## Densities across a set of crystals of three elements

Using the unnamed code at the r2SCAN+rVV10 level, we computed the densities of 11 crystals of three elements. The table collects these results. Unlike the other values, the mean atomic mass needs no calculation beyond the formula.

| crystal | structure | density (g/cm³) | mean atomic mass (u) |
|---|---|---|---|
| LiGaS2 | I-42d | 3.0 | 35.20 |
| B4AsN3 | P-43m | 4.3 | 20.02 |
| ZrPtS4 | C2/m | 5.4 | 69.09 |
| YNiC2 | Amm2 | 5.9 | 42.91 |
| Sb2TeSe2 | R3m | 6.1 | 105.81 |
| Mo2Se3S | P-6m2 | 6.4 | 76.81 |
| CaHfN2 | I4_1/amd | 8.0 | 61.65 |
| Co4SiGe | P-6m2 | 8.7 | 56.07 |
| Hf3VN4 | Pmmm | 12.0 | 80.31 |
| MnCo5Pt2 | I4/mmm | 12.3 | 92.47 |
| InAgAu2 | I-4m2 | 14.2 | 154.16 |

- Crystals with a higher density mostly have a higher mean atomic mass as well, although this is a tendency rather than a strict rule.
- The tendency does not hold for Co4SiGe and Sb2TeSe2. The density of Co4SiGe is higher, 8.7 g/cm³ against 6.1 g/cm³, but its mean atomic mass, 56.07 u, is lower than that of Sb2TeSe2, 105.81 u.
- Why is Sb2TeSe2 less dense than Co4SiGe when its atoms are heavier? Density is the mean atomic mass divided by the volume per atom, and the volume per atom of Sb2TeSe2, 28.9 Å³, is well above the 10.7 Å³ of Co4SiGe. That is the full explanation.
- If we take only the 3 crystals that contain sulfur, we find a mean density of 4.9 g/cm³, compared with 8.9 g/cm³ for all others.